Crystals of space group R3m compared by density of states near the Fermi level, density and mean nearest-neighbour distance

Quantum ESPRESSO calculations at the PBEsol level gave the density of states near the Fermi level, density and mean nearest-neighbour distance of the 15 crystals of space group R3m listed here. No calculation enters the mean atomic mass, which follows from the formula.

```
crystal     DOS within 0.2 eV of the Fermi level (states/eV per atom)  density (g/cm³)  mean nearest-neighbour distance (Å)  mean atomic mass (u)
In3BAs4                                                          0.06              5.5                                2.426                  81.9
Zr2Hf3B4N                                                        0.36              9.6                                2.358                  77.5
SrAg4SbP                                                         0.16              7.7                                2.737                  96.0
NbSiCN                                                           0.15              6.5                                2.041                  36.8
Al2NiCu2                                                         0.48              6.4                                2.501                  47.9
SrCu3AuSb2                                                       0.29              8.7                                2.717                 102.7
AlSbP2                                                           0.15              3.5                                2.418                  52.7
Zr2HfNb2N5                                                       0.36              9.2                                2.221                  61.7
BaNiCu2                                                          0.56              6.7                                2.540                  80.8
ZnSiP2                                                           0.15              3.4                                2.244                  38.9
Ti3VWC5                                                          0.32              7.5                                2.124                  43.8
CoNiSi2Ge2                                                       0.20              6.4                                2.352                  53.2
HfTiNb2C4                                                        0.30              8.7                                2.215                  57.5
ZnHgTeS                                                          0.06              6.7                                2.518                 106.4
ZrHfCN                                                           0.24             10.2                                2.282                  73.9
```

The mean nearest-neighbour distance ranges from 2.041 Å for NbSiCN to 2.737 Å for SrAg4SbP. As a rule, a larger mean nearest-neighbour distance goes with a higher mean atomic mass in this table. Compare Al2NiCu2 and ZrHfCN: the mean nearest-neighbour distance is 2.501 Å against 2.282 Å, the mean atomic mass 47.9 u against 73.9 u, so Al2NiCu2 combines a larger mean nearest-neighbour distance with a mean atomic mass that is lower. Another pair runs against the tendency: AlSbP2 has the larger mean nearest-neighbour distance (2.418 Å, against 2.221 Å for Zr2HfNb2N5) but the lower mean atomic mass (52.7 u, against 61.7 u).